Substitution energy and change in volume per atom of copper-doped crystals

The table lists the substitution energy and change in volume per atom of 6 copper-doped crystals. All values were calculated with PBE in VASP 6.6.1.

```
crystal   crystal structure                      defect  substitution energy (eV)  change in volume (%)
VCdAgO4                Pnma  Cu-doped, cell of 28 atoms                      0.03                 -1.48
SrZn2Sb2              P-3m1  Cu-doped, cell of 30 atoms                      0.51                 -1.03
MgZnO2                 P3m1  Cu-doped, cell of 32 atoms                      2.51                 -0.20
MgF2                   Imma  Cu-doped, cell of 24 atoms                      6.31                 -1.23
CaMgF4               I4_1md  Cu-doped, cell of 24 atoms                      7.27                 -3.73
ZrHfO4                 P2_1  Cu-doped, cell of 24 atoms                     11.41                 -1.02
```

In this set, the substitution energy and the change in volume per atom seem to vary independently of each other.